Calculated band gap and effective electron mass for crystals that contain nitrogen

The values in the following table, the band gap and effective electron mass of 12 crystals that contain nitrogen, were obtained from mBJ calculations in VASP 6.6.1. The calculations use crystal structures that had already been relaxed with another method, r2SCAN. The mean atomic mass listed here follows from the formula and is not an outcome of the calculations.

| crystal | mean atomic mass (u) | band gap (eV) | electron mass (mₑ) |
|---|---|---|---|
| TaCuN2 (R-3m) | 68.13 | 0.861 | 0.351 |
| Sr6BiAsN2 (Fm-3m) | 83.76 | 1.005 | 0.299 |
| YScAlN3 (Amm2) | 33.81 | 1.300 | 0.445 |
| Sc6AlGa3N10 (Amm2) | 32.30 | 1.421 | 0.399 |
| Sc2AlN3 (C2/m) | 26.49 | 1.462 | 0.379 |
| YSc2InN4 (Cmmm) | 43.71 | 1.624 | 0.450 |
| Sr2ZnN2 (I4/mmm) | 53.73 | 1.641 | 0.461 |
| B3PN2 (Imm2) | 15.24 | 1.700 | 0.369 |
| AgNO3 (R-3c) | 33.97 | 2.482 | 4.243 |
| YAl5N6 (P2/m) | 25.65 | 2.835 | 0.534 |
| Al5InN6 (Cm) | 27.81 | 3.613 | 0.344 |
| KN3 (R-3m) | 20.28 | 5.881 | 1.832 |

The largest band gap belongs to KN3 (5.881 eV) and the smallest to TaCuN2 (0.861 eV). Crystals with a higher mean atomic mass tend to have a smaller band gap. Not every pair fits, however. Compared with Sc2AlN3, AgNO3 has the higher mean atomic mass, 33.97 u against 26.49 u, and still its band gap of 2.482 eV is larger than the 1.462 eV of Sc2AlN3.